**The mean nearest-neighbour distance, minimum direct gap, energy above the bulk and layer spacing of sheets that contain lead**

We collect here the mean nearest-neighbour distance, minimum direct gap, energy above the bulk and layer spacing of 11 sheets that contain lead. PBE+D3(BJ) calculations in VASP provide every value.

| crystal | form | mean nearest-neighbour distance (Å) | minimum direct gap (eV) | energy above the bulk (J/m²) | layer spacing (Å) |
|---|---|---|---|---|---|
| PbI2 | 2 layers | 3.24 | 2.48 | 0.20 | 7.04 |
| SnPb3I8 | 2 layers | 3.22 | 2.23 | 0.20 | 7.07 |
| SrPbI2Br2 | 2 layers | 3.12 | 3.01 | 0.16 | 6.81 |
| MgPb3I8 | 2 layers | 3.10 | 2.58 | 0.20 | 6.96 |
| SnPbI6 | 2 layers | 2.95 | 0.82 | 0.23 | 6.61 |
| CdPbTe2 | 3 layers | 2.90 | 0.94 | 0.34 | 8.37 |
| CdPb3O4 | 2 layers | 2.31 | 1.63 | 0.42 | 8.94 |
| SnPbO2 | 4 layers | 2.28 | 1.72 | 0.55 | 5.04 |
| Sn3PbO4 | 3 layers | 2.24 | 0.50 | 0.61 | 4.91 |
| MgPbO2 | 2 layers | 2.10 | 2.38 | 0.36 | 4.45 |
| SiPbCS | 2 layers | 2.03 | 0.37 | 0.24 | 7.90 |

Crystals with a higher energy above the bulk tend to have a smaller mean nearest-neighbour distance. Compare CdPb3O4 with SiPbCS: the energy above the bulk of CdPb3O4, 0.42 J/m², exceeds that of SiPbCS, 0.24 J/m², yet the mean nearest-neighbour distance of CdPb3O4, 2.31 Å, is larger than the 2.03 Å of SiPbCS.